# Volume per atom and formation energy of crystals that contain gold

Below are 12 crystals that contain gold. The volume per atom and formation energy in the table come from LAK calculations run in VASP.

```
crystal       structure  volume per atom (Å³)  formation energy (eV/atom)
ZnAuAs     half-Heusler                 20.46                        0.07
InAuTe2           I-42d                 35.30                       -0.38
Mg5Au               R32                 20.08                       -0.18
RbK2AuO          P4/mmm                 30.67                       -0.99
ZrAlAu     half-Heusler                 21.32                       -0.58
InAuPd3Sn          P3m1                 18.48                       -0.38
GaAuTe2           I-42d                 31.87                       -0.33
AlAuTe2           P-3m1                 26.00                       -0.03
MnAuSb            I-4m2                 23.17                       -0.18
InAu6Sn          P4/mmm                 20.55                        0.00
HfAu2            I4/mmm                 19.13                       -0.48
Cu3Au        Cu3Au type                 13.86                       -0.04
```

In this table the volume per atom and the formation energy show no clear relation. The extremes of the formation energy are ZnAuAs at 0.07 eV/atom and RbK2AuO at -0.99 eV/atom.